What follows is a table of 8 crystals of two elements. The density of states near the Fermi level and Fermi velocity in it were calculated at the rev-vdW-DF2 level with Quantum ESPRESSO. The crystal structures were relaxed beforehand with PBE+D3(BJ), not with the method used for these values. Keep in mind that the mean atomic mass comes from the formula, not from the calculations.

```
crystal	structure	mean atomic mass (u)	DOS within 0.2 eV of the Fermi level (states/eV per atom)	mean Fermi velocity (×10⁵ m/s)
TiS2	CdI2 type	37.33	0.181	3.367
PtSe2	CdI2 type	117.67	0.248	4.548
TiSe2	CdI2 type	68.60	0.314	4.174
ZrTe2	CdI2 type	115.47	0.330	5.207
MoS2	CdI2 type	53.36	0.422	3.836
PtTe	R-3m	161.34	0.485	8.182
NbS2	CdI2 type	52.34	0.544	4.833
VS2	CdI2 type	38.35	0.689	3.389
```

On the whole, mean atomic mass and Fermi velocity rise together here. Where the mean atomic mass is higher, the Fermi velocity is usually higher as well. Compare TiSe2 with NbS2. Although TiSe2 has the higher mean atomic mass, 68.60 u against 52.34 u, its Fermi velocity of 4.174 ×10⁵ m/s is lower than that of NbS2, 4.833 ×10⁵ m/s. Of all the entries, TiS2 has the lowest Fermi velocity (3.367 ×10⁵ m/s), while PtTe has the highest (8.182 ×10⁵ m/s).